**Computed energy above the bulk and mean nearest-neighbour distance in single layers that contain selenium**

Here we consider 6 single layers that contain selenium and report their energy above the bulk and mean nearest-neighbour distance, which were calculated at the PBEsol+D3 level with GPAW 26.7.0.

| crystal | energy above the bulk (J/m²) | mean nearest-neighbour distance (Å) |
|---|---|---|
| GaTlTeSe | 0.414 | 2.631 |
| SnSeS | 0.355 | 2.619 |
| Ga2TeSe | 0.329 | 2.491 |
| SnSe2 | 0.381 | 2.702 |
| Al2SeS | 0.285 | 2.376 |
| BiSbTe2Se | 0.528 | 2.949 |

Among these crystals, BiSbTe2Se has the highest energy above the bulk, at 0.528 J/m², while Al2SeS has the lowest, at 0.285 J/m². A larger mean nearest-neighbour distance generally goes along with a higher energy above the bulk in this set. Not every pair follows this pattern. Although SnSe2 has a larger mean nearest-neighbour distance than GaTlTeSe, 2.702 Å versus 2.631 Å, its energy above the bulk of 0.381 J/m² is lower than that of GaTlTeSe, which is 0.414 J/m². Averaged over the 3 crystals that contain tellurium, the energy above the bulk is 0.424 J/m², while the remaining crystals average 0.340 J/m².